# Computed mean nearest-neighbour distance and minimum direct gap of crystals of two elements

The table lists the mean nearest-neighbour distance and minimum direct gap of 11 crystals of two elements, which we calculate with PBE+D3 in GPAW. The formula alone fixes the mean atomic mass, so the calculations do not affect it.

```
crystal             mean atomic mass (u)  mean nearest-neighbour distance (Å)  minimum direct gap (eV)
SiO2 (rutile)                      20.03                               1.7790                    5.007
SiC (zinc blende)                  20.05                               1.8937                    4.532
GeO2 (P6_222)                      34.88                               1.7626                    2.932
CaSe (rock salt)                   59.52                               2.9587                    2.986
Sb2S3 (R-3m)                       67.94                               2.7136                    0.387
ZnSe (zinc blende)                 72.18                               2.4496                    1.321
InS (P6_3/mmc)                     73.44                               2.5333                    0.750
CdSe (zinc blende)                 95.69                               2.6417                    0.585
InSe (P6_3/mmc)                    96.90                               2.6601                    0.312
GaTe (P6_3mc)                      98.66                               2.5688                    0.443
InTe (P6_3/mmc)                   121.21                               2.8185                    0.220
```

Crystals with a larger minimum direct gap mostly have a lower mean atomic mass. InS and Sb2S3 run against this tendency: InS has the larger minimum direct gap of the two (0.750 eV against 0.387 eV), yet its mean atomic mass, 73.44 u, is higher than that of Sb2S3, 67.94 u. Going down the group in InS 0.750 eV, InSe 0.312 eV, InTe 0.220 eV, the minimum direct gap decreases every time.